### Sheets that contain germanium: calculated effective hole mass, effective electron mass and band gap

The following table gives calculated values of effective hole mass, effective electron mass and band gap for 6 sheets that contain germanium. The calculations were carried out in GPAW 26.7.0 at the LDA level. Before these calculations, the crystal structures had been relaxed with rev-vdW-DF2.

| crystal | form | hole mass (mₑ) | electron mass (mₑ) | band gap (eV) |
|---|---|---|---|---|
| GeSnSeS | 3 layers | 0.546 | 0.472 | 0.574 |
| GeSiO3 | single layer | 1.614 | 1.305 | 4.216 |
| Ge4TeSeS2 | single layer | 0.412 | 0.212 | 1.112 |
| Sc2Ge2S5 | single layer | 1.391 | 0.247 | 0.987 |
| ScGe2SbSe5 | single layer | 0.261 | 0.938 | 0.730 |
| Ge2Sn2Se3S | single layer | 0.343 | 0.426 | 0.775 |

At the upper end of the effective electron mass values stands GeSiO3 with 1.305 mₑ, and at the lower end stands Ge4TeSeS2 with 0.212 mₑ. Sorting the crystals by effective electron mass does not bring their effective hole mass into any recognizable order.